Crystals with the cubic perovskite structure that contain oxygen: mean nearest-neighbour distance, formation energy and density of states near the Fermi level

Each of the 7 crystals with the cubic perovskite structure that contain oxygen below appears with its mean nearest-neighbour distance, formation energy and density of states near the Fermi level. The values come from calculations with LAK in VASP.

| crystal | mean nearest-neighbour distance (Å) | formation energy (eV/atom) | DOS within 0.2 eV of the Fermi level (states/eV per atom) |
|---|---|---|---|
| LaMnO3 | 2.1337 | -3.076 | 0.10 |
| LaFeO3 | 2.1416 | -2.798 | 0.20 |
| BaRuO3 | 2.2128 | -2.140 | 0.27 |
| ZrCdO3 | 2.2387 | -2.521 | 0.19 |
| BaNbO3 | 2.2585 | -3.080 | 0.28 |
| KBiO3 | 2.2929 | -1.261 | 0.33 |
| BaPbO3 | 2.3560 | -1.969 | 0.44 |

The density of states near the Fermi level ranges from 0.10 states/eV per atom for LaMnO3 to 0.44 states/eV per atom for BaPbO3. On the whole, the mean nearest-neighbour distance grows with the density of states near the Fermi level: where the density of states near the Fermi level is higher, the mean nearest-neighbour distance is mostly larger too. LaFeO3 and ZrCdO3 run against this trend: LaFeO3 has the higher density of states near the Fermi level (0.20 states/eV per atom against 0.19 states/eV per atom), yet its mean nearest-neighbour distance is smaller, 2.1416 Å against 2.2387 Å.